### Table of mean nearest-neighbour distance and formation energy for crystals that contain molybdenum

Listed here are the mean nearest-neighbour distance and formation energy of 12 crystals that contain molybdenum. All values were obtained from r2SCAN calculations run in VASP.

```
crystal    structure  mean nearest-neighbour distance (Å)  formation energy (eV/atom)
TaMo5N6         P3m1                                1.968                       −0.35
HfMoO4          P2_1                                2.048                       −2.85
Nb2MoN3         C2/m                                2.152                       −0.89
TiNb2MoN4       P3m1                                2.178                       −1.19
Ru2Mo2P3C       P3m1                                2.335                       −0.21
WMoSbP3           Cm                                2.383                       −0.24
TlMo6S8          R-3                                2.446                       −0.78
AlMoSi        P3_212                                2.576                       −0.41
Pd3Mo2          Cmcm                                2.733                       −0.02
WMo             Cmme                                2.736                        0.00
TaNbMo6       P4/mmm                                2.759                       −0.11
Ta4NbMo         C2/m                                2.785                       −0.06
```

Where a crystal has a higher formation energy than another, its mean nearest-neighbour distance is in most cases larger as well. An exception is found for TaMo5N6 and TiNb2MoN4: TaMo5N6 has the higher formation energy of the two (−0.35 eV/atom against −1.19 eV/atom), yet its mean nearest-neighbour distance is smaller (1.968 Å against 2.178 Å).

Likewise, for Ru2Mo2P3C and AlMoSi the formation energy is higher for Ru2Mo2P3C (−0.21 eV/atom against −0.41 eV/atom), while the mean nearest-neighbour distance of Ru2Mo2P3C is smaller (2.335 Å against 2.576 Å). The lowest formation energy is obtained for HfMoO4 (−2.85 eV/atom) and the highest formation energy for WMo (0.00 eV/atom).